## Crystals that contain cobalt compared by density of states near the Fermi level and net spin moment per atom

The values of density of states near the Fermi level and net spin moment per atom in this table are calculated, not measured. They come from optB88-vdW runs in SIESTA 5.4.2 for 7 crystals that contain cobalt. Structures were relaxed beforehand with r2SCAN.

```
crystal             DOS within 0.2 eV of the Fermi level (states/eV per atom)  net moment per atom (μB)
TiCoGe (P-62m)                                                           0.91                      0.00
CoBiO3 (R3m)                                                             0.72                      0.29
FeCo2Se4 (C2/m)                                                          0.72                      0.40
CrCo2Se4 (C2/m)                                                          0.50                      0.54
MnCo2Se4 (C2/m)                                                          0.56                      0.65
CoPt3 (Cu3Au type)                                                       1.48                      0.70
Fe2CoSn (F-43m)                                                          0.72                      1.36
```

Of all entries, CoPt3 shows the highest density of states near the Fermi level (1.48 states/eV per atom). The lowest density of states near the Fermi level belongs to CrCo2Se4 (0.50 states/eV per atom). Knowing the density of states near the Fermi level of a crystal in this table says little about its net spin moment per atom. The 3 crystals that contain selenium have a mean density of states near the Fermi level of 0.59 states/eV per atom. The others have a mean of 0.96 states/eV per atom.